# Calculated ionisation energy, electron affinity and minimum direct gap of films that contain strontium

For 11 films that contain strontium, unnamed-code calculations at the HISS level give the ionisation energy, electron affinity and minimum direct gap shown below. The structures used here were relaxed with HSE06 in advance.

| crystal | crystal structure | film | ionisation energy (eV) | electron affinity (eV) | minimum direct gap (eV) |
|---|---|---|---|---|---|
| SrGeF6(110) | Fm-3m | 5.9 Å | 11.1 | 2.42 | 8.65 |
| SrTa2O6(11-20) | P-31m | 10.6 Å | 9.4 | 2.71 | 6.69 |
| SrAlGaSe4(100) | P4/nbm | 11.5 Å | 7.0 | 3.51 | 3.57 |
| Sr2SnO4(110) | Cmce | 13.0 Å | 6.9 | 2.05 | 4.89 |
| SrS3(100) | Aea2 | 13.5 Å | 5.4 | 2.72 | 2.69 |
| Sr2TiO4(100) | I4/mmm | 5.8 Å | 5.1 | 1.25 | 4.19 |
| SrCa4O5(010) | C2/m | 3.4 Å | 5.0 | 1.06 | 3.94 |
| SrB2C2(100) | I4/mcm | 10.8 Å | 5.0 | 2.94 | 2.43 |
| SrMg2As2(10-11) | P-3m1 | 16.9 Å | 4.3 | 2.00 | 2.51 |
| Sr2MgSb2(100) | Cmc2_1 | 4.7 Å | 4.1 | 2.97 | 1.11 |
| Sr2ZnAsP(110) | Cmc2_1 | 8.2 Å | 3.5 | 1.66 | 1.82 |

Electron affinity ranges from 1.06 eV for SrCa4O5(010) to 3.51 eV for SrAlGaSe4(100). Sorting by electron affinity leaves the ionisation energy without a clear pattern. Mean electron affinity: 1.77 eV for the 4 crystals that contain oxygen, 2.60 eV for the rest. With almost equal electron affinities, 2.71 eV and 2.72 eV, SrTa2O6(11-20) and SrS3(100) still differ clearly in ionisation energy: 9.4 eV against 5.4 eV.